For 8 crystals of space group P4/nmm we calculated the density, band gap and volume per atom with vdW-DF-cx in SIESTA, and the table collects the results. The mean atomic mass is not a calculated result. It follows directly from the formula.

| crystal | density (g/cm³) | mean atomic mass (u) | band gap (eV) | volume per atom (Å³) |
|---|---|---|---|---|
| TiCu | 6.661 | 55.71 | 0.00 | 13.89 |
| VN | 6.264 | 32.47 | 0.00 | 8.61 |
| AgPt | 15.775 | 151.48 | 0.00 | 15.94 |
| HfSiSe | 8.726 | 95.18 | 0.00 | 18.11 |
| CuW | 14.711 | 123.69 | 0.00 | 13.96 |
| KLiTe | 3.229 | 57.88 | 2.57 | 29.77 |
| KLiSe | 2.830 | 41.67 | 2.75 | 24.45 |
| KLiS | 2.002 | 26.03 | 3.30 | 21.60 |

The volume per atom spans from 8.61 Å³ for VN up to 29.77 Å³ for KLiTe. As a rough pattern, crystals with a larger volume per atom also tend to have a larger band gap, though not every pair follows it. KLiTe and KLiS go against the trend. KLiTe has the larger volume per atom of the two (29.77 Å³ versus 21.60 Å³), but its band gap of 2.57 eV is smaller than the 3.30 eV we get for KLiS. Averaged over the 3 crystals that contain potassium, the volume per atom is 25.27 Å³. Over the remaining crystals it is 14.10 Å³.